The following table gives the calculated densities of states near the Fermi level of 14 crystals of space group R-3m. The calculations were carried out with LAK in VASP 6.6.1. The structures used here had previously been relaxed with r2SCAN. It should be borne in mind that the mean atomic mass is determined by the chemical formula alone and was not calculated.

| crystal | DOS within 0.2 eV of the Fermi level (states/eV per atom) | mean atomic mass (u) |
|---|---|---|
| Cd4SnSe3S2 | 0.09 | 86.94 |
| Ge2Sn3 | 0.12 | 100.28 |
| Zr4WC5 | 0.20 | 60.88 |
| ScHfN2 | 0.22 | 62.87 |
| HfNbC2 | 0.24 | 73.85 |
| Hf3Nb2C5 | 0.27 | 78.13 |
| TiNbC2 | 0.29 | 41.20 |
| NiMoGe4 | 0.35 | 74.19 |
| LiIn | 0.42 | 60.88 |
| ScVN2 | 0.45 | 30.98 |
| CuAuO2 | 0.46 | 73.13 |
| Nb2WMo2 | 0.48 | 112.31 |
| Sc2GeTe2Se2 | 0.64 | 82.24 |
| TiNb2C | 0.83 | 61.42 |

The density of states near the Fermi level ranges from 0.09 states/eV per atom for Cd4SnSe3S2 to 0.83 states/eV per atom for TiNb2C. When the entries are compared, no systematic connection is found between the mean atomic mass and the density of states near the Fermi level. For LiIn and TiNb2C the mean atomic mass is practically the same, 60.88 u against 61.42 u. The density of states near the Fermi level, however, is 0.42 states/eV per atom in the one case and 0.83 states/eV per atom in the other.